The energy above the bulk and mean nearest-neighbour distance of sheets that contain platinum

Calculations with MACE-MPA-0+D3(BJ), performed in MACE 0.3.16, provide the energy above the bulk and mean nearest-neighbour distance of 9 sheets that contain platinum, which are shown in the table.

```
crystal             form  energy above the bulk (J/m²)  mean nearest-neighbour distance (Å)
HfPt2Se6        2 layers                          0.60                               2.5380
HfPtSe2S2   single layer                          0.57                               2.4860
ZrPtSe2S2       2 layers                          0.59                               2.4849
Pt2SnSe3S3  single layer                          0.54                               2.4510
PtSnS4      single layer                          0.48                               2.4351
PtSiTeSe2S  single layer                          0.48                               2.4268
PtS2            2 layers                          0.62                               2.3937
PdPtCl4         2 layers                          0.54                               2.3183
PtO2            5 layers                          0.78                               2.0498
```

Of the crystals listed, 6 contain sulfur. Their mean energy above the bulk is 0.55 J/m², while the mean for all others is 0.64 J/m². The mean nearest-neighbour distance does not follow the energy above the bulk in any evident way here.